Below we give the transverse speed of sound, volume per atom and elastic constant C11 for 17 crystals of space group P4/mmm, as calculated with PBEsol in VASP.

| crystal | transverse speed of sound (km/s) | volume per atom (Å³) | C11 (GPa) |
|---|---|---|---|
| RbKIBr | 1.400 | 42.1 | 21.8 |
| CsGeI2Br | 1.675 | 38.0 | 52.3 |
| Zn4InAs3 | 1.451 | 20.2 | 90.0 |
| LiSb | 1.692 | 21.1 | 129.0 |
| Sc2AlCo | 3.351 | 16.9 | 162.7 |
| Al3NiAg2 | 2.456 | 14.5 | 164.4 |
| Ag3Au | 1.640 | 16.7 | 193.1 |
| AgPd2Sn | 1.898 | 16.4 | 199.7 |
| HfTaGe2 | 2.341 | 18.3 | 226.1 |
| Ta2Al5Rh | 3.133 | 15.5 | 230.3 |
| NiIrSi4 | 2.706 | 14.1 | 265.6 |
| Al2NiRh | 3.462 | 12.5 | 266.0 |
| HfTiAsC | 3.474 | 15.0 | 283.8 |
| BaTi2SnO6 | 3.994 | 12.3 | 312.4 |
| BaCaZr2O6 | 3.781 | 14.2 | 331.6 |
| CoRuSi2 | 3.388 | 11.4 | 395.6 |
| TaCo2Ir | 3.201 | 12.7 | 462.2 |

A higher elastic constant C11 mostly goes with a smaller volume per atom in this set. Compared with Al3NiAg2, HfTaGe2 has a higher elastic constant C11 (226.1 GPa against 164.4 GPa), yet a larger volume per atom (18.3 Å³ against 14.5 Å³), contrary to the trend. The trend also fails for BaCaZr2O6 relative to Al2NiRh. For BaCaZr2O6 we obtain an elastic constant C11 of 331.6 GPa and a volume per atom of 14.2 Å³, and for Al2NiRh the values are 266.0 GPa and 12.5 Å³. Thus BaCaZr2O6 has the higher elastic constant C11 but the larger volume per atom.